This memo covers 13 crystals of space group P3m1. For each, transverse speed of sound and volume per atom were calculated with optB88-vdW, using CP2K 2026.2.

```
crystal    transverse speed of sound (km/s)  volume per atom (Å³)
HgSiBiN                               1.082                24.061
Zn3HgSeS3                             2.091                22.781
AlGaInSb3                             2.205                32.613
AlGaInAs3                             2.640                25.805
AlInSbAs                              2.322                30.033
Al3BAs2P2                             3.983                19.907
HgSiPN                                2.511                17.812
TaVMo                                 2.354                15.828
ZrHfCN                                3.862                12.304
InAlN2                                3.775                13.342
ZnSiN2                                4.424                10.803
AlInAsP                               2.847                25.002
Al2PN                                 4.872                15.262
```

The transverse speed of sound of Al2PN is the highest in the set (4.872 km/s). The transverse speed of sound of HgSiBiN is the lowest (1.082 km/s). Sorting by transverse speed of sound roughly reverses the order by volume per atom. A higher transverse speed of sound mostly means a smaller volume per atom. The trend fails for AlGaInAs3 and Zn3HgSeS3. Of the two, AlGaInAs3 has the higher transverse speed of sound, at 2.640 km/s against 2.091 km/s. Yet its volume per atom of 25.805 Å³ is larger than the 22.781 Å³ of Zn3HgSeS3. A similar transverse speed of sound does not mean a similar volume per atom. AlInSbAs and TaVMo show 2.322 km/s and 2.354 km/s, but 30.033 Å³ and 15.828 Å³. Mean transverse speed of sound: 1.895 km/s for the 3 crystals that contain mercury, 3.328 km/s for the rest.